Take 9 point defects in crystals that contain zinc. Their outward shift of the neighbours, maximum gap near the Fermi level and defect formation energy were worked out with PBEsol in VASP, and that is what the table shows.

```
crystal	crystal structure	defect	mean outward shift of neighbours (Å)	max. gap near the Fermi level (eV)	defect formation energy (eV)
Mg3Zn2CdO6	Cm	O vacancy (site 1 of 6), cell of 23 atoms	-0.042	1.0	4.93
ZnCd5Te3Se3	Cm	Cd vacancy (site 1 of 5), cell of 35 atoms	-0.226	0.6	2.62
Ta2Zn3O8	C2/c	O vacancy (site 4 of 4), cell of 25 atoms	-0.149	1.8	5.10
MgZnGe2O6	R3	Zn vacancy, cell of 39 atoms	0.080	3.1	6.04
ZnSiAs2	I2_12_12_1	Zn vacancy, −1% biaxial strain in the (100) plane, cell of 31 atoms	-0.255	0.9	2.06
Zn3CdTe4	P3m1	Zn vacancy (site 2 of 3), cell of 31 atoms	-0.151	1.0	2.15
Zn3Cd2Se2S3	R3m	S-on-Cd antisite (next to 4 S), cell of 30 atoms	-0.032	1.1	3.05
Zn2GeSnO6	R3	Ge vacancy, cell of 39 atoms	0.174	1.5	10.69
ZnAlInO4	Imma	In vacancy, cell of 27 atoms	0.060	2.0	7.80
```

Of all the crystals here, the maximum gap near the Fermi level is largest for the Zn vacancy in MgZnGe2O6 (3.1 eV) and smallest for the Cd vacancy in ZnCd5Te3Se3 (0.6 eV). Looking across the table, a higher defect formation energy tends to come with a larger maximum gap near the Fermi level. Compare the Ge vacancy in Zn2GeSnO6 with the Zn vacancy in MgZnGe2O6. The defect formation energy is higher for the Ge vacancy in Zn2GeSnO6 (10.69 eV against 6.04 eV), but the maximum gap near the Fermi level of the Ge vacancy in Zn2GeSnO6 is smaller (1.5 eV against 3.1 eV). Here the defects carry no charge, and their energies assume atoms are exchanged with the pure elements.